Calculated elastic constant C12 and minimum optical phonon frequency for crystals of space group P-3m1 that contain sulfur

For 13 crystals of space group P-3m1 that contain sulfur we have calculated the elastic constant C12 and minimum optical phonon frequency with PBE+D3(BJ), using the unnamed code, and the results are collected in the following table.

```
crystal    C12 (GPa)  min. optical phonon at Γ (cm⁻¹)
TiPtS4         44.54                               46
LiTi3S6        32.57                               39
NbSnS4         36.35                               35
Nb2SnS6        36.61                               30
GeSeS          48.55                               29
SnSeS          30.97                               28
ZrPtSe2S2      37.21                               23
Mo2Se3S        43.74                               21
Hf3Se2S4       22.00                               21
V2Se3S         42.37                               17
HfSeS          22.67                               17
ZrWS4          67.74                               16
In2SeS2        26.99                             -126
```

In the table, ZrWS4 has the highest elastic constant C12 and Hf3Se2S4 the lowest, with values of 67.74 GPa and 22.00 GPa respectively. Within this set of crystals, the elastic constant C12 and the minimum optical phonon frequency vary without any clear connection between them.

As we read down the table of phonon frequencies, we should keep in mind that a negative value denotes an imaginary frequency, and that this signals an unstable structure in the form considered.